For 13 films with (100) faces, the table gives mean nearest-neighbour distance and surface energy. Everything in it was computed with PET-OMAD-S in UPET 0.3.1.

```
crystal        crystal structure    film  mean nearest-neighbour distance (Å)  surface energy (J/m²)
CsPbBr3(100)              I4/mcm  16.2 Å                               3.0335                    0.1
PbBr2(100)                rutile   7.0 Å                               2.8437                    0.1
BaAl4(100)                I4/mmm   9.2 Å                               2.8277                    0.8
Ti2SiGe(100)                C2/m   4.3 Å                               2.5859                    1.1
ZnAl4Cu(100)                I422  12.2 Å                               2.5163                    1.1
Ga(100)                     Cmce   4.5 Å                               2.4860                    0.6
ZrCuSiAs(100)             P4/nmm   7.3 Å                               2.4792                    1.7
In2BAs3(100)                Imm2   7.8 Å                               2.2496                    0.4
CoNiSi2(100)              Pmn2_1   6.3 Å                               2.2194                    2.3
ZrTi2O(100)                 Cmmm   9.3 Å                               2.1110                    1.7
WMoC2(100)                  Imm2   5.8 Å                               2.0758                    3.7
ZrO2(100)               P4_2/nmc   9.0 Å                               2.0518                    1.5
VMoC(100)                  I-4m2   4.2 Å                               2.0479                    2.4
```

Going up in mean nearest-neighbour distance, the surface energy mostly goes down: a larger mean nearest-neighbour distance tends to come with a lower surface energy. Ti2SiGe(100) doesn't fit that tendency. Its mean nearest-neighbour distance is larger than that of In2BAs3(100) (2.5859 Å against 2.2496 Å), yet its surface energy is higher (1.1 J/m² against 0.4 J/m²). CoNiSi2(100) also goes against the trend when compared with ZrO2(100). Its mean nearest-neighbour distance is larger at 2.2194 Å against 2.0518 Å, while its surface energy is higher at 2.3 J/m² against 1.5 J/m². With 2.2496 Å and 2.2194 Å, In2BAs3(100) and CoNiSi2(100) are almost level in mean nearest-neighbour distance. Their surface energy is another matter: 0.4 J/m² against 2.3 J/m².